**Calculated band gap, Poisson's ratio and effective hole mass of crystals that contain germanium**

For 8 crystals that contain germanium, the band gap, Poisson's ratio and effective hole mass were determined by calculation. The method was PBEsol and the code was VASP 6.6.1.

```
crystal	structure	band gap (eV)	Poisson's ratio	hole mass (mₑ)
HfGe3O8	Immm	1.612	0.2828	1.52
ZrGeO4	P-42_1m	2.514	0.2841	1.94
Cs2Ge2Br3Cl3	Cm	0.745	0.2413	0.08
ZnBeGe2As2P2	C2	0.709	0.2328	0.18
Si2GeSnO8	Cmmm	2.485	0.2567	1.34
SiGe3O8	Immm	2.258	0.2499	1.26
ZrHfGe2O8	I-4m2	4.228	0.3167	2.33
MgCdGe2O6	R3	2.475	0.3051	2.12
```

The Poisson's ratio is highest for ZrHfGe2O8, at 0.3167, and lowest for ZnBeGe2As2P2, at 0.2328. In broad terms, the Poisson's ratio tends to be higher where the effective hole mass is larger. ZnBeGe2As2P2 and Cs2Ge2Br3Cl3 run counter to this tendency. The effective hole mass of ZnBeGe2As2P2 (0.18 mₑ) exceeds that of Cs2Ge2Br3Cl3 (0.08 mₑ), whereas the Poisson's ratio of ZnBeGe2As2P2 (0.2328) is lower than that of Cs2Ge2Br3Cl3 (0.2413). Band gaps from PBEsol are usually underestimated in comparison with measurement. These calculations give no indication of whether each crystal can be synthesised, and some of them have so far been proposed only on paper.